The table gives the bulk modulus and basal-plane Drude plasma energy of 9 crystals of space group P4/mmm, all of which I computed at the r2SCAN level using the unnamed plane-wave code.

<table>
<tr><th>crystal</th><th>bulk modulus (GPa)</th><th>basal-plane Drude plasma energy (eV)</th></tr>
<tr><td>VWSi4</td><td>210</td><td>4.011</td></tr>
<tr><td>Ta3Ru2W</td><td>265</td><td>4.296</td></tr>
<tr><td>Ti2TaRu3</td><td>240</td><td>4.340</td></tr>
<tr><td>Ta2AlCu</td><td>178</td><td>5.571</td></tr>
<tr><td>Cu2AgRh</td><td>169</td><td>5.992</td></tr>
<tr><td>Ru2SiGe</td><td>255</td><td>6.182</td></tr>
<tr><td>HfTaC2</td><td>292</td><td>6.568</td></tr>
<tr><td>AlRu2Si</td><td>252</td><td>6.804</td></tr>
<tr><td>AlCu</td><td>129</td><td>7.187</td></tr>
</table>

No consistent trend links the basal-plane Drude plasma energy to the bulk modulus among these crystals. The bulk modulus ranges from 129 GPa for AlCu to 292 GPa for HfTaC2.